The table below lists the net spin moment per atom and density of states near the Fermi level of 12 films that contain silicon, as calculated with PBE in Quantum ESPRESSO.

```
crystal	crystal structure	film	net moment per atom (μB)	DOS within 0.2 eV of the Fermi level (states/eV per atom)
Ti4GaSi2Ge(010)	–	10 Å, Ge at the surface	0.189	0.76
Fe3Si(110)	Fm-3m	4.0 Å	1.733	1.07
Co3Ir2Si5(110)	–	10 Å, Ir at the surface	0.170	0.48
HfTi2NbSi4(010)	–	10 Å, Nb at the surface	0.060	0.68
ZrHfTi2Si4(010)	–	10 Å, Zr at the surface	0.094	0.64
CrMoSiGe(001)	P2_1	9.7 Å	0.337	0.65
Ti4AlGaSi2(010)	–	10 Å, Al at the surface	0.211	0.90
Ni3Pt2Si(110)	–	12 Å, Si at the surface	0.188	1.14
VCo2Si(110)	Heusler	8.0 Å	0.267	0.77
Co3Ni2Si5(110)	–	10 Å, Ni at the surface	0.159	0.67
LaMnSi2(001)	Cmcm	6.0 Å	0.645	0.51
MnCoSi(100)	Pnma	8.6 Å	1.351	0.58
```

When the net spin moment per atom is compared with the density of states near the Fermi level, no consistent pattern is found for these crystals. For the 4 crystals that contain titanium, the net spin moment per atom averages 0.139 μB. The remaining crystals average 0.606 μB. Although the net spin moment per atom is almost equal for Ti4GaSi2Ge(010) (0.189 μB) and Ni3Pt2Si(110) (0.188 μB), a clear difference in density of states near the Fermi level is found, 0.76 states/eV per atom compared with 1.14 states/eV per atom.